We calculated volume per atom, density of states near the Fermi level and density for 12 crystals that contain molybdenum with AM05, using Quantum ESPRESSO. The table gives the results. The mean atomic mass column follows directly from each formula and was not calculated.

```
crystal	volume per atom (Å³)	DOS within 0.2 eV of the Fermi level (states/eV per atom)	mean atomic mass (u)	density (g/cm³)
NbWMo2 (P4/mmm)	15.8	0.5	117.2	12.3
NbRuMo2 (P4/mmm)	15.3	1.0	96.5	10.5
MoGe (P2_13)	15.0	0.7	84.3	9.3
TaMoAsC (P3m1)	13.3	0.4	91.0	11.4
BaMoO3 (cubic perovskite)	12.9	0.4	56.3	7.2
MoSiC2 (P-4m2)	11.6	0.7	37.0	5.3
TaMoCO (P3m1)	10.7	0.5	76.2	11.9
TaMoCN (P3m1)	10.5	0.3	75.7	12.0
NbMoCN (P3m1)	10.5	0.3	53.7	8.5
Nb3MoN4 (P-6m2)	10.3	0.3	53.8	8.7
MoN (P6_3/mmc)	9.8	0.4	55.0	9.4
MoB2 (P6/mmm)	8.6	0.5	39.2	7.6
```

NbWMo2 has the highest density in the table, 12.3 g/cm³. The lowest density, 5.3 g/cm³, belongs to MoSiC2. In most cases, the density increases as the mean atomic mass does. An exception: the mean atomic mass of NbRuMo2 is higher than that of TaMoCN (96.5 u against 75.7 u), whereas its density is lower (10.5 g/cm³ against 12.0 g/cm³). NbRuMo2 is less dense than TaMoCN because its volume per atom, 15.3 Å³, exceeds that of TaMoCN, 10.5 Å³, by enough to offset its heavier atoms. Averaged over the 3 crystals that contain tantalum, the density is 11.8 g/cm³. For the rest it is 8.8 g/cm³.